## Distance to the site's neighbours, change in volume per atom and substitution energy across lithium-doped crystals

The table below lists the distance to the site's neighbours, change in volume per atom and substitution energy of 13 lithium-doped crystals, calculated with PBEsol in Quantum ESPRESSO 7.5.

```
crystal     crystal structure                                                               defect  mean distance to neighbours (Å)  change in volume (%)  substitution energy (eV)
YAlPd                   P-62m                                           Li-doped, cell of 27 atoms                           2.9308                   0.7                     2.130
YZn                 CsCl type                                           Li-doped, cell of 32 atoms                           3.1025                   0.6                     0.738
Ti3Au                   Pm-3n                                           Li-doped, cell of 32 atoms                           2.8428                   0.1                     3.030
Na2Ta4O11                R-3c                                           Li-doped, cell of 34 atoms                           2.5413                   0.1                     0.024
ZnCd2Te3                 P3m1                                           Li-doped, cell of 24 atoms                           2.6992                  -0.1                    -0.228
Zn2Cd2SeS3               P3m1                                           Li-doped, cell of 32 atoms                           2.4136                  -0.4                    -0.036
Ag5Au                   P-3m1                                           Li-doped, cell of 24 atoms                           2.8551                  -0.5                    -0.533
InGaZnO4                  R3m                                           Li-doped, cell of 28 atoms                           2.0147                  -0.6                     0.929
Au                     I4/mmm  Li-doped, +1.6% biaxial strain in the (001) plane, cell of 27 atoms                           2.8457                  -0.7                    -1.351
MgZn2O3                  P3m1                                           Li-doped, cell of 36 atoms                           1.9777                  -0.8                     3.317
CdO                 rock salt                                           Li-doped, cell of 32 atoms                           2.3339                  -1.7                    -0.243
NaF                 rock salt                                           Li-doped, cell of 32 atoms                           2.1976                  -2.1                    -0.184
NaHF2                    R-3m                                           Li-doped, cell of 32 atoms                           2.1154                  -4.0                    -0.153
```

In most cases, a crystal with a larger change in volume per atom also has a larger distance to the site's neighbours, though this should be read as a tendency rather than a strict rule. Looking closely, Li-doped Na2Ta4O11 and Li-doped Ag5Au do not fit the pattern. The change in volume per atom is 0.1 % for Li-doped Na2Ta4O11 and -0.5 % for Li-doped Ag5Au, while the distance to the site's neighbours is 2.5413 Å for Li-doped Na2Ta4O11 and 2.8551 Å for Li-doped Ag5Au, so the distance to the site's neighbours of Li-doped Na2Ta4O11 is smaller.

The crystals Li-doped Zn2Cd2SeS3 and Li-doped Au also go against the tendency. With -0.4 % against -0.7 %, Li-doped Zn2Cd2SeS3 has the larger change in volume per atom of the two, but its distance to the site's neighbours (2.4136 Å) is smaller than the 2.8457 Å of Li-doped Au. The distance to the site's neighbours ranges from 1.9777 Å for Li-doped MgZn2O3 up to 3.1025 Å for Li-doped YZn. The 4 crystals that contain oxygen have a mean distance to the site's neighbours of 2.2169 Å, while the remaining ones average 2.6670 Å.

The defect energies are for neutral defects, with atoms exchanged with the pure elements.